This memo collects calculated maximum zone-centre phonon frequency without LO shift, minimum direct gap and volume per atom for 8 crystals that contain hafnium. The calculations were run with r2SCAN+D3(BJ) in the unnamed code.

| crystal | max. phonon at Γ, no LO shift (cm⁻¹) | minimum direct gap (eV) | volume per atom (Å³) |
|---|---|---|---|
| HfTiO6 (Pm) | 997.58 | 2.639 | 10.7 |
| KLaHf2O6 (I-42m) | 819.18 | 4.678 | 13.5 |
| HfTiS6 (Pm) | 576.30 | 0.887 | 19.4 |
| HfO2 (CdI2 type) | 568.34 | 5.458 | 13.9 |
| HfSiSe4 (I4_1/amd) | 478.68 | 1.342 | 24.2 |
| HfS2 (CdI2 type) | 335.98 | 2.206 | 22.4 |
| HfTiSe6 (Pm) | 333.34 | 0.560 | 22.6 |
| ZrHfSe2S2 (P3m1) | 326.80 | 1.547 | 24.0 |

The volume per atom ranges from 10.7 Å³ for HfTiO6 to 24.2 Å³ for HfSiSe4. The volume per atom and the maximum zone-centre phonon frequency without LO shift mostly move in opposite directions. A crystal with a larger volume per atom usually has a lower maximum zone-centre phonon frequency without LO shift. One exception: HfSiSe4 has a larger volume per atom than HfTiSe6 (24.2 Å³ against 22.6 Å³), while the maximum zone-centre phonon frequency without LO shift of HfSiSe4 is higher (478.68 cm⁻¹ against 333.34 cm⁻¹). Splitting the table by whether the crystals contain oxygen gives 3 crystals with a mean volume per atom of 12.7 Å³, and a mean of 22.5 Å³ for the rest.